Elastic constant C44, elastic constant C13, longitudinal speed of sound and Poisson's ratio of crystals of two elements

Calculations with PET-OMAD-S in UPET were performed for 10 crystals of two elements, and the resulting elastic constant C44, elastic constant C13, longitudinal speed of sound and Poisson's ratio are collected in the table below.

<table>
<tr><th>crystal</th><th>structure</th><th>C44 (GPa)</th><th>C13 (GPa)</th><th>longitudinal speed of sound (km/s)</th><th>Poisson's ratio</th></tr>
<tr><td>NaPb</td><td>P4/mmm</td><td>14.96</td><td>18.07</td><td>2.47</td><td>0.2891</td></tr>
<tr><td>B2Te5</td><td>I4/m</td><td>19.65</td><td>15.54</td><td>3.29</td><td>0.1475</td></tr>
<tr><td>MoPb2</td><td>P6_222</td><td>41.60</td><td>83.84</td><td>3.44</td><td>0.3284</td></tr>
<tr><td>SrGa4</td><td>Fmmm</td><td>13.17</td><td>35.82</td><td>3.50</td><td>0.3644</td></tr>
<tr><td>HgPd5</td><td>P3m1</td><td>35.91</td><td>140.44</td><td>4.07</td><td>0.4096</td></tr>
<tr><td>RhTe</td><td>NiAs type</td><td>35.74</td><td>103.01</td><td>4.35</td><td>0.3749</td></tr>
<tr><td>TaRh</td><td>P4/mmm</td><td>95.72</td><td>186.99</td><td>4.73</td><td>0.3452</td></tr>
<tr><td>Si3Ge</td><td>P-3m1</td><td>40.21</td><td>38.06</td><td>6.81</td><td>0.2569</td></tr>
<tr><td>Li3Al2</td><td>R-3m</td><td>26.78</td><td>4.19</td><td>7.16</td><td>0.1704</td></tr>
<tr><td>TiAl3</td><td>I4/mmm</td><td>89.55</td><td>42.48</td><td>7.83</td><td>0.1769</td></tr>
</table>

The elastic constant C13 ranges from 4.19 GPa for Li3Al2 to 186.99 GPa for TaRh. For most entries, a higher elastic constant C13 is accompanied by a higher Poisson's ratio. MoPb2 and SrGa4 run against this tendency. Although MoPb2 has the higher elastic constant C13 (83.84 GPa, compared with 35.82 GPa for SrGa4), its Poisson's ratio of 0.3284 is lower than the 0.3644 of SrGa4.